Results for point defects in crystals that contain aluminium: substitution energy and distance to the site's neighbours

Calculated substitution energy and distance to the site's neighbours (method r2SCAN, code VASP 6.6.1) are tabulated for 7 point defects in crystals that contain aluminium.

```
crystal,crystal structure,defect,substitution energy (eV),mean distance to neighbours (Å)
ScAlN2,Cm,"Si-doped, cell of 36 atoms",1.21,1.751
Al2GaN3,C222,"S-doped, cell of 24 atoms",3.37,2.259
Al2CdTe4,I4_1/amd,"Ag-doped, cell of 28 atoms",1.17,2.762
Al2In3As5,Cm,"P-doped, cell of 30 atoms",-0.03,2.515
Al6C3N2,R-3m,"Ga-doped, cell of 44 atoms",1.34,1.934
Al5Ni2,P6_3/mmc,"Pt-doped, cell of 28 atoms",-0.75,2.537
TiAl3,Cu3Au type,"Zr-doped, cell of 32 atoms",-0.26,2.848
```

Distance to the site's neighbours and substitution energy mostly move in opposite directions in this set. S-doped Al2GaN3 and Si-doped ScAlN2 do not follow this: S-doped Al2GaN3 has the larger distance to the site's neighbours (2.259 Å against 1.751 Å), but its substitution energy is higher (3.37 eV against 1.21 eV). The defects are neutral, and their energies are for atoms exchanged with the pure elements.